The table lists 11 crystals of space group P4/mmm that contain niobium together with their mean nearest-neighbour distance and density, calculated with PBEsol in the unnamed plane-wave code.

\begin{tabular}{lrr}
\hline
crystal & mean nearest-neighbour distance (Å) & density (g/cm³) \\
\hline
Nb3Al5 & 2.78 & 5.34 \\
NbW & 2.77 & 13.95 \\
NbMo3 & 2.74 & 10.01 \\
Li2TiNb & 2.69 & 4.30 \\
HfNbGe2 & 2.64 & 9.40 \\
NbCoSi2 & 2.60 & 6.69 \\
ZrNbPb2O6 & 2.20 & 8.42 \\
Ba2Nb3PbO9 & 2.20 & 7.47 \\
HfNbMo2N4 & 2.16 & 10.33 \\
SrCaNb2O6 & 2.16 & 5.32 \\
ScNbSn2O6 & 2.13 & 5.97 \\
\hline
\end{tabular}

Of all crystals listed, Nb3Al5 has the largest mean nearest-neighbour distance (2.78 Å) and ScNbSn2O6 the smallest (2.13 Å). No systematic dependence of the density on the mean nearest-neighbour distance can be discerned among the crystals listed. For Nb3Al5 and NbW, nearly equal values of mean nearest-neighbour distance (2.78 Å, 2.77 Å) are accompanied by clearly different values of density (5.34 g/cm³, 13.95 g/cm³).